### Density of states near the Fermi level and distance to the site's neighbours of point defects in crystals that contain silicon

All of the numbers in the following table come from calculations with PBEsol, run in the unnamed plane-wave code. They give the density of states near the Fermi level and distance to the site's neighbours of 10 point defects in crystals that contain silicon.

| crystal | crystal structure | defect | DOS within 0.4 eV of the Fermi level (states/eV per atom) | mean distance to neighbours (Å) |
|---|---|---|---|---|
| TiMo3Si2C2 | P3m1 | 8.33% Fe | 0.5 | 1.95 |
| WSi2 | I4/mmm | 10% Fe | 0.4 | 2.60 |
| BaSi2 | CdI2 type | 25% Sc | 0.3 | 3.03 |
| CaSi2 | R-3m | 6.25% Sb, −1.2% biaxial strain in the (0001) plane | 0.3 | 2.59 |
| Si2GeC | P3m1 | Sb-doped, cell of 36 atoms | 0.3 | 2.47 |
| PdPtSi2 | P2_1/m | 25% Ge, −3% biaxial strain in the (010) plane | 0.2 | 2.63 |
| SiSn | Cm | 25% Ga | 0.2 | 2.45 |
| Pd2Si | P-62m | 16.7% Ge | 0.2 | 2.63 |
| Pt2Si | P-62m | 11.1% Ge | 0.2 | 2.56 |
| Si3Ge2C | Cm | 8.33% As | 0.1 | 2.39 |

The distance to the site's neighbours and the density of states near the Fermi level do not seem to follow each other in any clear way for the crystals listed. A similar distance to the site's neighbours does not guarantee a similar density of states near the Fermi level, as WSi2 with 10% Fe and Pt2Si with 11.1% Ge show. With 2.60 Å and 2.56 Å, their distance to the site's neighbours hardly differs, but the density of states near the Fermi level is 0.4 states/eV per atom and 0.2 states/eV per atom respectively. Reading down the column, we find that the distance to the site's neighbours is largest for BaSi2 with 25% Sc, at 3.03 Å, and smallest for TiMo3Si2C2 with 8.33% Fe, at 1.95 Å.